The table below lists the electronic permittivity, effective hole mass, mean nearest-neighbour distance and minimum direct gap of 11 crystals that contain sulfur, as calculated with LDA in VASP 6.6.1.

| crystal | structure | electronic relative permittivity | hole mass (mₑ) | mean nearest-neighbour distance (Å) | minimum direct gap (eV) |
|---|---|---|---|---|---|
| K3NaS2 | Fd-3m | 3.754 | 2.54 | 3.038 | 1.669 |
| SrCaS2 | R-3m | 5.217 | 0.46 | 2.847 | 2.686 |
| Mg4TeSe2S | Amm2 | 4.933 | 0.45 | 2.516 | 1.629 |
| CaZnSeS | P3m1 | 5.408 | 0.45 | 2.455 | 1.760 |
| Mg3ZnS4 | P3m1 | 4.612 | 0.58 | 2.374 | 2.649 |
| SrLi2GeS4 | I-42m | 5.329 | 0.72 | 2.361 | 1.876 |
| CdZnS2 | P-4m2 | 6.365 | 0.30 | 2.358 | 1.361 |
| MgZn2S3 | Imm2 | 5.383 | 0.44 | 2.317 | 2.465 |
| Zr2SN2 | P6_3/mmc | 9.824 | 0.45 | 2.244 | 1.557 |
| Be3CdSe3S | R3m | 6.383 | 0.47 | 2.218 | 2.471 |
| Al2CS | P3m1 | 7.198 | 0.55 | 2.022 | 2.340 |

Zr2SN2 stands at the upper end of the range, with an electronic permittivity of 9.824, and K3NaS2 at the lower end, with 3.754. As a rule, though with some exceptions, the crystals with a higher electronic permittivity are those with a smaller mean nearest-neighbour distance. SrCaS2 departs from this trend. Its electronic permittivity is higher than that of Mg3ZnS4 (5.217 against 4.612), yet its mean nearest-neighbour distance is larger (2.847 Å against 2.374 Å).